Using r2SCAN in the unnamed plane-wave code, the density of states near the Fermi level, longitudinal speed of sound and formation energy were calculated for 16 crystals that contain hafnium, and the results are tabulated below.

| crystal | structure | DOS within 0.2 eV of the Fermi level (states/eV per atom) | longitudinal speed of sound (km/s) | formation energy (eV/atom) |
|---|---|---|---|---|
| HfZn3 | Fm-3m | 0.3 | 4.0 | -0.0821 |
| HfWC | P3m1 | 0.2 | 5.3 | -0.4874 |
| ZrHfAsC | P4/mmm | 0.3 | 5.9 | -0.7158 |
| Hf2Nb2C3 | I4/mmm | 0.6 | 6.3 | -0.7748 |
| Zr3HfAl2C2 | P3m1 | 0.3 | 6.5 | -0.7827 |
| ZrHf2CN2 | P-3m1 | 0.3 | 6.7 | -1.6991 |
| ZrHf2C2N | P-3m1 | 0.2 | 6.8 | -1.4345 |
| HfTiSi4 | F222 | 0.3 | 6.9 | -0.4803 |
| HfTi3N2 | Amm2 | 0.4 | 7.0 | -1.4146 |
| HfTiC2 | I4_1/amd | 0.1 | 7.4 | -1.0355 |
| HfTiC2 | P4/nmm | 0.1 | 7.4 | -1.0393 |
| HfTaNb2C4 | I-4m2 | 0.3 | 7.5 | -0.8295 |
| Zr2HfTiN4 | I-4m2 | 0.4 | 7.6 | -1.8944 |
| HfNb3N4 | P-6m2 | 0.2 | 7.7 | -1.4273 |
| HfTi2C3 | I4/mmm | 0.1 | 8.0 | -1.0232 |
| Sc3HfN4 | Pm-3m | 0.1 | 8.4 | -2.1937 |

The highest longitudinal speed of sound belongs to Sc3HfN4 and the lowest longitudinal speed of sound to HfZn3. Where the longitudinal speed of sound is higher, the formation energy is mostly lower. HfTaNb2C4 and ZrHf2CN2 run against this: HfTaNb2C4 has the higher longitudinal speed of sound (7.5 km/s against 6.7 km/s), yet its formation energy is higher, -0.8295 eV/atom against -1.6991 eV/atom. HfTi2C3 relative to ZrHf2C2N is a further case. Its longitudinal speed of sound is higher (8.0 km/s and 6.8 km/s respectively), whereas its formation energy is higher (-1.0232 eV/atom and -1.4345 eV/atom respectively). With longitudinal speed of sound values of 6.8 km/s and 6.9 km/s, ZrHf2C2N and HfTiSi4 are nearly matched, while their formation energy values of -1.4345 eV/atom and -0.4803 eV/atom are not.